Minimum direct gap, mean nearest-neighbour distance and density of crystals that contain silicon

We calculated minimum direct gap, mean nearest-neighbour distance and density for 14 crystals that contain silicon with HSE06, using the unnamed plane-wave code, and put the results in the table below. The mean atomic mass follows directly from the chemical formula, so no calculation was needed for it. Not all of these crystals are known to be makeable. Some exist only on paper, and calculations like these don't settle the question.

| crystal | structure | minimum direct gap (eV) | mean atomic mass (u) | mean nearest-neighbour distance (Å) | density (g/cm³) |
|---|---|---|---|---|---|
| SiO2 | C222_1 | 7.41 | 20.03 | 1.61 | 2.1 |
| SiO2 | P4_12_12 | 7.40 | 20.03 | 1.61 | 2.2 |
| ZrSiO4 | I4_1/amd | 6.77 | 30.55 | 1.71 | 4.7 |
| HfZn2SiO6 | R3 | 5.35 | 43.33 | 1.86 | 7.2 |
| Zr2TiSiO8 | Cmm2 | 3.87 | 32.20 | 1.89 | 5.0 |
| ScSiO | R-3m | 1.51 | 29.68 | 2.19 | 3.4 |
| ZnCu2SiS4 | Pmn2_1 | 2.65 | 43.60 | 2.21 | 4.0 |
| CdCu2SiSe2S2 | Fmm2 | 1.89 | 61.21 | 2.28 | 4.8 |
| ZnAu2SiSe2S2 | C2 | 1.69 | 88.68 | 2.29 | 6.5 |
| NaCdAgSiS4 | I-4 | 2.93 | 49.95 | 2.32 | 3.6 |
| Ru2SiGe | P2_1 | 0.77 | 75.71 | 2.40 | 9.3 |
| CaSiAs2 | I-42d | 2.09 | 54.50 | 2.49 | 3.7 |
| Li2CdSiTe4 | I-42m | 2.12 | 83.10 | 2.61 | 4.5 |
| CuAgHgSiTe4 | I-4 | 0.71 | 113.81 | 2.62 | 6.3 |

Of all the crystals listed, SiO2 (C222_1) comes out with the largest minimum direct gap, 7.41 eV, while CuAgHgSiTe4 has the smallest, 0.71 eV. Crystals with a larger minimum direct gap mostly have a smaller mean nearest-neighbour distance. NaCdAgSiS4 and ScSiO don't follow the trend. The minimum direct gap of NaCdAgSiS4 is 2.93 eV, that of ScSiO 1.51 eV, yet NaCdAgSiS4 has the larger mean nearest-neighbour distance: 2.32 Å against 2.19 Å. Likewise, for Li2CdSiTe4 and ZnAu2SiSe2S2 the minimum direct gap is larger for Li2CdSiTe4 (2.12 eV vs. 1.69 eV), while the mean nearest-neighbour distance of Li2CdSiTe4 is larger, 2.61 Å against 2.29 Å. If you split off the 6 crystals that contain oxygen, their average minimum direct gap is 5.38 eV, compared with 1.86 eV for the others.